Overview of elastic constant C13, maximum zone-centre phonon frequency without LO shift and elastic constant C33 in crystals that contain tantalum

The table below lists the elastic constant C13, maximum zone-centre phonon frequency without LO shift and elastic constant C33 of 15 crystals that contain tantalum, all calculated with PET-OMat-S in UPET.

\begin{tabular}{lrrrr}
\hline
crystal & structure & C13 (GPa) & max. phonon at Γ, no LO shift (cm⁻¹) & C33 (GPa) \\
\hline
Ta3GeSn2 & P3m1 & 37 & 231.3 & 48 \\
TiTaAlRu & P4mm & 130 & 295.3 & 160 \\
TaAlCoRu & P4mm & 148 & 358.2 & 302 \\
TiTa2Si2 & P4/mbm & 128 & 475.7 & 309 \\
Ta3WMo3 & R3m & 185 & 234.3 & 330 \\
TiTa2NbCo8 & P3m1 & 119 & 359.4 & 341 \\
TaGeC2 & P3m1 & 119 & 704.3 & 345 \\
Ti2Ta2NiRu5 & P4mm & 148 & 275.8 & 382 \\
Ta2VMoSi8 & P4/mmm & 98 & 395.0 & 382 \\
Ti4TaC5 & R-3m & 147 & 695.8 & 465 \\
HfTa4W2C7 & R3m & 210 & 676.3 & 519 \\
TaRuC2 & P4/mmm & 155 & 566.2 & 553 \\
TaW2N3 & P-6m2 & 241 & 484.9 & 562 \\
TaNb4C5 & P-6m2 & 168 & 635.1 & 570 \\
TaVC2 & I4\_1/amd & 139 & 653.6 & 597 \\
\hline
\end{tabular}

- The highest maximum zone-centre phonon frequency without LO shift in this set belongs to TaGeC2 (704.3 cm⁻¹). The lowest belongs to Ta3GeSn2 (231.3 cm⁻¹).
- Looking at maximum zone-centre phonon frequency without LO shift and elastic constant C33 side by side, most crystals with a higher maximum zone-centre phonon frequency without LO shift also show a higher elastic constant C33.
- An example that goes the other way: the maximum zone-centre phonon frequency without LO shift of TaGeC2 (704.3 cm⁻¹) is higher than that of TaW2N3 (484.9 cm⁻¹), and still TaGeC2 has a lower elastic constant C33, 345 GPa compared with 562 GPa.
- TiTa2Si2 and Ti2Ta2NiRu5 also go against the tendency: TiTa2Si2 has the higher maximum zone-centre phonon frequency without LO shift of the two (475.7 cm⁻¹ against 275.8 cm⁻¹), yet its elastic constant C33 is lower (309 GPa against 382 GPa).
- Averaged over the 6 crystals that contain carbon, the maximum zone-centre phonon frequency without LO shift is 655.2 cm⁻¹. For the remaining crystals it is 345.5 cm⁻¹.
- For TiTa2Si2 and TaW2N3 the maximum zone-centre phonon frequency without LO shift is almost the same (475.7 cm⁻¹ versus 484.9 cm⁻¹), yet the elastic constant C33 of TiTa2Si2 is 309 GPa and that of TaW2N3 is 562 GPa.